Data brief on point defects in crystals that contain selenium: outward shift of the neighbours, maximum shift of a host atom and defect formation energy

I ran PET-OMat-S calculations in UPET on 17 point defects in crystals that contain selenium, and the table below collects their outward shift of the neighbours, maximum shift of a host atom and defect formation energy.

| crystal | crystal structure | defect | mean outward shift of neighbours (Å) | max. shift of a host atom (Å) | defect formation energy (eV) |
|---|---|---|---|---|---|
| Cd2TeSe | P3m1 | Te vacancy, cell of 35 atoms | −0.32 | 0.78 | 2.135 |
| Cd3Se2S | I-4m2 | Cd vacancy (next to 4 Se), cell of 29 atoms | −0.20 | 0.20 | 3.364 |
| AgBiP2Se6 | – | P-on-Se antisite (3-fold site), sheet, cell of 30 atoms | −0.13 | 0.40 | 1.053 |
| PtSe2 | – | Pt vacancy, sheet, cell of 35 atoms | −0.11 | 0.59 | 3.364 |
| InCuSe2 | P-4m2 | Cu vacancy, cell of 31 atoms | −0.06 | 0.08 | 0.335 |
| Na3CaYSe4 | P-43m | Ca-on-Na antisite, cell of 36 atoms | −0.04 | 0.14 | −0.745 |
| ZnCr2Se4 | spinel | Zn vacancy, cell of 27 atoms | −0.01 | 0.07 | 1.585 |
| Hf3SnSe2S6 | – | Se-on-S antisite (next to 2 Hf and 1 Sn), sheet, cell of 36 atoms | 0.01 | 0.12 | 0.249 |
| Pb4SeS3 | Pm-3m | Se-on-Pb antisite (next to 4 S and 2 Se), cell of 32 atoms | 0.04 | 0.36 | 2.557 |
| AlGaAg2Se4 | I-4 | Se vacancy, cell of 39 atoms | 0.05 | 0.84 | 2.617 |
| Pb3SeS2 | C2/m | Se-on-S antisite (site 3 of 3), cell of 36 atoms | 0.05 | 0.07 | −0.017 |
| Cr2TeSe | P-3m1 | Te-on-Se antisite, cell of 32 atoms | 0.09 | 0.09 | 0.449 |
| Zn4CdSeS4 | R3m | Cd-on-Zn antisite (site 3 of 4), cell of 30 atoms | 0.15 | 0.15 | 0.367 |
| RbKPt4Se6 | R3m | Pt vacancy (6-fold site), cell of 23 atoms | 0.18 | 1.00 | 2.240 |
| Ga2HgSe4 | I-4 | Hg-on-Ga antisite (site 1 of 2), cell of 35 atoms | 0.22 | 0.23 | 1.682 |
| Zn5CdSe2S4 | P3m1 | Cd-on-S antisite (site 4 of 4), cell of 36 atoms | 0.28 | 0.31 | 4.065 |
| SnSe2 | Fd-3m | Sn vacancy, cell of 23 atoms | 0.35 | 0.82 | 3.275 |

On the whole, the defect formation energy follows the maximum shift of a host atom: a larger maximum shift of a host atom mostly comes with a higher defect formation energy. I note an exception in the Pt vacancy in RbKPt4Se6 and the Cd-on-S antisite in Zn5CdSe2S4. The maximum shift of a host atom is 1.00 Å for the Pt vacancy in RbKPt4Se6 and 0.31 Å for the Cd-on-S antisite in Zn5CdSe2S4, and the defect formation energy is 2.240 eV and 4.065 eV, so the defect formation energy of the Pt vacancy in RbKPt4Se6 is lower. I find another exception in the Te vacancy in Cd2TeSe and the Cd vacancy in Cd3Se2S: the Te vacancy in Cd2TeSe has the larger maximum shift of a host atom of the two (0.78 Å versus 0.20 Å) and still shows a lower defect formation energy (2.135 eV versus 3.364 eV).